# Crystals of space group R-3: maximum atomic spin moment and volume per atom

With PBE in VASP, the maximum atomic spin moment and volume per atom were calculated for 12 crystals of space group R-3. The table collects the results. The column for mean atomic mass comes straight from the formula of each crystal, not from the calculations.

| crystal | max. spin moment of an atom (μB) | volume per atom (Å³) | mean atomic mass (u) |
|---|---|---|---|
| MgMnC2O6 | 4.53 | 10.08 | 20 |
| CdFe2Sb2P6O24 | 4.07 | 13.19 | 30 |
| La2CrFeO6 | 3.84 | 12.17 | 48 |
| CoNiC2O6 | 2.57 | 9.38 | 24 |
| CoSnO3 | 2.57 | 11.73 | 45 |
| LiRuF6 | 2.09 | 13.82 | 28 |
| Ba2LaRuO6 | 1.99 | 15.93 | 61 |
| LiNiPO4 | 1.58 | 11.28 | 23 |
| Fe3PtSb12 | 0.70 | 24.63 | 114 |
| Fe3NiSb12 | 0.69 | 24.03 | 105 |
| NiPd3Sb12 | 0.00 | 26.65 | 115 |
| Ca6NiAu7 | 0.00 | 23.02 | 120 |

The largest volume per atom in the table belongs to NiPd3Sb12, at 26.65 Å³, and the smallest to CoNiC2O6, at 9.38 Å³. Across the table, a higher mean atomic mass is mostly found in crystals whose volume per atom is larger.

Against this tendency, LiRuF6 has a larger volume per atom than La2CrFeO6 (13.82 Å³ against 12.17 Å³) but a lower mean atomic mass (28 u against 48 u). Of the entries, 7 contain oxygen. Their mean volume per atom is 11.97 Å³, while the remaining crystals average 22.43 Å³.